### Density and lattice parameter a across crystals of space group P2_1/m that contain carbon

For 10 crystals of space group P2_1/m that contain carbon, the table gives density and lattice parameter a. Everything in it was computed with PET-OMat-S in UPET. Mean atomic mass is just worked out from the formula, so it isn't a computed result like the other columns. Whether each of these crystals can actually be made isn't something these calculations reveal, and some of them exist only on paper.

| crystal | mean atomic mass (u) | density (g/cm³) | a (Å) |
|---|---|---|---|
| Ta4CN | 124.97 | 15.117 | 4.934 |
| Hf3CN2 | 95.92 | 13.303 | 5.606 |
| ZrTa2C3 | 81.53 | 11.522 | 5.574 |
| TaNbC | 95.29 | 11.201 | 4.993 |
| Hf2VC3 | 73.99 | 10.829 | 5.507 |
| Nb2Cr2CN | 52.64 | 7.537 | 6.217 |
| GeSnC2 | 53.84 | 6.094 | 5.911 |
| BaTeCNCl | 65.28 | 3.841 | 6.100 |
| Na3MnPCO7 | 21.45 | 2.853 | 5.244 |
| Si3C | 24.07 | 2.632 | 6.106 |

Ta4CN has the highest density in the table (15.117 g/cm³), and Si3C has the lowest density (2.632 g/cm³). There is a general tendency for the density to be higher where the mean atomic mass is higher, with some exceptions. BaTeCNCl and Nb2Cr2CN go against it. The mean atomic mass of BaTeCNCl is higher than that of Nb2Cr2CN (65.28 u and 52.64 u), but the density of BaTeCNCl is lower: 3.841 g/cm³ compared with 7.537 g/cm³. More room per atom is what makes BaTeCNCl less dense than Nb2Cr2CN: 28.22 Å³ versus 11.60 Å³. That outweighs the heavier atoms of BaTeCNCl, since density is just mean atomic mass over volume per atom.